Calculated work function, density of states near the Fermi level and mean nearest-neighbour distance for a set of films with (110) faces

The table lists the work function, density of states near the Fermi level and mean nearest-neighbour distance of 8 films with (110) faces, calculated at the PBEsol level with VASP 6.6.1.

\begin{tabular}{lrrrrr}
\hline
crystal & crystal structure & film & work function (eV) & DOS within 0.2 eV of the Fermi level (states/eV per atom) & mean nearest-neighbour distance (Å) \\
\hline
Ac(110) & – & 10 Å, Ac at the surface & 2.8 & 1.77 & 3.82 \\
In2PbTe3(110) & – & 13 Å, Pb at the surface & 4.1 & 0.34 & 3.02 \\
Zr2CuPt(110) & P4/mmm & 9.4 Å & 3.8 & 1.00 & 2.70 \\
Ta3Ru(110) & P4/mmm & 9.0 Å & 4.6 & 0.94 & 2.68 \\
AlPd(110) & CsCl type & 12.9 Å & 4.8 & 0.34 & 2.59 \\
FeNiPt2(110) & Pmmm & 8.6 Å & 5.3 & 1.11 & 2.58 \\
MnCoNiPt(110) & Pmm2 & 6.4 Å & 5.0 & 1.15 & 2.46 \\
Ti2Al3Co5(110) & – & 10 Å, Ti at the surface & 4.7 & 0.98 & 2.43 \\
\hline
\end{tabular}

Among the crystals considered, Ac(110) has the largest mean nearest-neighbour distance (3.82 Å), while Ti2Al3Co5(110) has the smallest (2.43 Å). The mean nearest-neighbour distance generally runs counter to the work function, being smaller in crystals whose work function is larger. A counterexample is given by FeNiPt2(110) and Ti2Al3Co5(110). With a work function of 5.3 eV, FeNiPt2(110) exceeds Ti2Al3Co5(110) (4.7 eV) in this respect, but its mean nearest-neighbour distance, 2.58 Å, is larger than the 2.43 Å found for Ti2Al3Co5(110).